## Calculated electron affinity and band gap for single layers that contain chlorine

This table covers 14 single layers that contain chlorine. Listed are electron affinity and band gap, calculated at the r2SCAN level with the unnamed code.

| crystal | electron affinity (eV) | band gap (eV) |
|---|---|---|
| MgCdCl4 | 3.355 | 5.0 |
| BiTeCl | 4.133 | 2.2 |
| LiNbCl6 | 5.327 | 2.5 |
| MgMnZn2Cl8 | 3.646 | 3.3 |
| AlCl3 | 1.998 | 6.3 |
| NaNbCl6 | 5.393 | 2.6 |
| AsTeCl | 3.890 | 2.2 |
| InCl3 | 3.988 | 4.6 |
| GaCl3 | 3.781 | 4.5 |
| MgZnCl4 | 2.969 | 5.3 |
| RbNbCl6 | 5.502 | 2.5 |
| TiCl3 | 5.139 | 0.6 |
| GaTeCl | 4.161 | 2.7 |
| ScTeCl | 4.901 | 2.4 |

Values of electron affinity range from 1.998 eV for AlCl3 to 5.502 eV for RbNbCl6. In most pairs of crystals, the one with the larger band gap has the smaller electron affinity. An exception: NaNbCl6 has a band gap of 2.6 eV against 2.2 eV for BiTeCl, so the larger value, but an electron affinity of 5.393 eV against 4.133 eV, which is larger.